Data brief: Debye temperature and elastic constant C33 of crystals of space group P3m1

For each of 12 crystals of space group P3m1, the table gives the Debye temperature and elastic constant C33 as calculated with MACE-MPA-0 in MACE.

```
crystal        elastic Debye temperature (K)  C33 (GPa)
Mg8Hg4TeSe4S7                          204.2      74.09
AlWN2                                  431.0     310.29
TaCo2Cu                                274.5     239.52
MgCuSeS                                202.8      75.10
TiVMoN3                                614.0     309.14
CoCuPt                                 331.7     305.94
Al3CoRh                                490.7     286.02
PdPtBiSb                               179.4     163.44
FeCoNi                                 413.1     309.94
ZnHgS2                                 220.4     110.32
Hg2TeSe                                137.2      58.12
Pd5Pt3Si4                              293.5     148.39
```

The elastic constant C33 and the Debye temperature broadly move together: crystals with a higher elastic constant C33 generally have a higher Debye temperature. AlWN2 and TiVMoN3 run against this: AlWN2 has the higher elastic constant C33 (310.29 GPa against 309.14 GPa), yet its Debye temperature is lower, 431.0 K against 614.0 K. The 3 crystals that contain selenium have a mean elastic constant C33 of 69.10 GPa, against 242.56 GPa for the others. Of all the entries, AlWN2 has the highest elastic constant C33, at 310.29 GPa. The lowest elastic constant C33, 58.12 GPa, is found for Hg2TeSe. TiVMoN3 and FeCoNi have nearly the same elastic constant C33 (309.14 GPa and 309.94 GPa) but clearly different Debye temperature: 614.0 K against 413.1 K.